## Electronic permittivity, maximum zone-centre phonon frequency without LO shift, lattice parameter a and static permittivity for crystals with the rock-salt structure

Below are electronic permittivity, maximum zone-centre phonon frequency without LO shift, lattice parameter a and static permittivity for 9 crystals with the rock-salt structure. The values were computed with LDA, using VASP.

```
crystal,electronic relative permittivity,"max. phonon at Γ, no LO shift (cm⁻¹)",a (Å),static relative permittivity
BaTe,6.6,100,6.90,12.71
BaSe,5.7,113,6.52,13.41
SrSe,5.6,144,6.13,11.26
CaTe,7.1,171,6.22,12.26
RbF,2.2,174,5.47,6.06
CaSe,6.0,192,5.80,11.75
MgS,5.5,254,5.13,14.01
GaN,7.8,261,4.19,49.72
MgO,3.1,416,4.16,9.34
```

BaTe has the largest lattice parameter a in the table (6.90 Å), MgO the smallest (4.16 Å). The table shows a tendency toward a smaller lattice parameter a in crystals with a higher maximum zone-centre phonon frequency without LO shift. Against the tendency: maximum zone-centre phonon frequency without LO shift 171 cm⁻¹ for CaTe and 144 cm⁻¹ for SrSe, lattice parameter a 6.22 Å and 6.13 Å. The lattice parameter a of CaTe is thus larger despite its higher maximum zone-centre phonon frequency without LO shift. The series CaSe 5.80 Å, SrSe 6.13 Å, BaSe 6.52 Å replaces one element by the next below it in its group. The lattice parameter a rises at each step.